Using PBE in the unnamed code, minimum direct gap, electron affinity and mean nearest-neighbour distance were calculated for 6 films that contain silicon, and the table gives the results.

```
crystal         crystal structure                    film  minimum direct gap (eV)  electron affinity (eV)  mean nearest-neighbour distance (Å)
TiSiO4(100)                  Cmmm                   6.3 Å                      3.4                     4.6                                1.761
SiGeN2O(010)                   Cm                   4.5 Å                      0.7                     5.6                                1.692
Si2GeC(100)                Pmn2_1                   6.7 Å                      0.7                     4.4                                1.986
SiO2(10-10)                P3_121                  15.9 Å                      2.5                     4.9                                1.601
Al4SiC2(11-20)                  –  7 Å, Si at the surface                      0.6                     3.8                                2.037
Ga2SiGeO7(010)                 Cm                   4.1 Å                      0.6                     5.5                                1.785
```

The mean nearest-neighbour distance and the electron affinity tend to move in opposite directions: a crystal whose mean nearest-neighbour distance is larger usually has a smaller electron affinity. SiGeN2O(010) runs against this: its mean nearest-neighbour distance is larger than that of SiO2(10-10) (1.692 Å against 1.601 Å), yet its electron affinity, 5.6 eV, is larger than the 4.9 eV of SiO2(10-10). On average, the electron affinity is 5.2 eV for the 3 crystals that contain germanium and 4.4 eV for the others.